For 17 crystals of two elements we collect here the density, volume per atom and Young's modulus, obtained from calculations with PET-OMat-S in UPET 0.3.1.

```
crystal,density (g/cm³),volume per atom (Å³),Young's modulus (GPa)
RuRe3 (P2_1/m),18.52,14.79,374.5
AlW2 (Fmmm),13.84,15.78,232.9
MnNi4 (I4/mmm),8.91,10.80,221.0
Fe3Co2 (Fmmm),8.29,11.44,217.2
Ni3W4 (Fmm2),15.51,13.94,212.0
ZrC (P6_3/mmc),5.55,15.43,190.7
TaC (P6_3/mmc),12.14,13.20,190.0
Al3Rh (R-3m),4.94,15.44,140.0
PdPt3 (Pmmm),18.52,15.50,112.7
Ni5Se8 (C2/m),6.72,17.58,84.3
InP (wurtzite),4.58,26.45,79.7
Y3Pt4 (R-3),11.96,20.77,78.5
Au5Pt3 (P4mm),19.20,16.97,71.3
AlSb (zinc blende),4.09,30.23,71.1
LaIn3 (Cu3Au type),7.27,27.58,64.1
AgAu7 (Fm-3m),17.22,17.92,30.1
KPb2 (cubic Laves),6.83,36.74,2.2
```

On the whole, the volume per atom is smaller in crystals whose Young's modulus is higher, although not in every case. Compare AlW2 with TaC. Although AlW2 has the higher Young's modulus (232.9 GPa versus 190.0 GPa), its volume per atom of 15.78 Å³ is larger than that of TaC, which is 13.20 Å³. A further exception involves RuRe3 and Fe3Co2: RuRe3 has the higher Young's modulus (374.5 GPa against 217.2 GPa), yet its volume per atom is larger than that of Fe3Co2 (14.79 Å³ against 11.44 Å³). In this set, no crystal exceeds RuRe3 in Young's modulus (374.5 GPa), and none falls below KPb2 (2.2 GPa).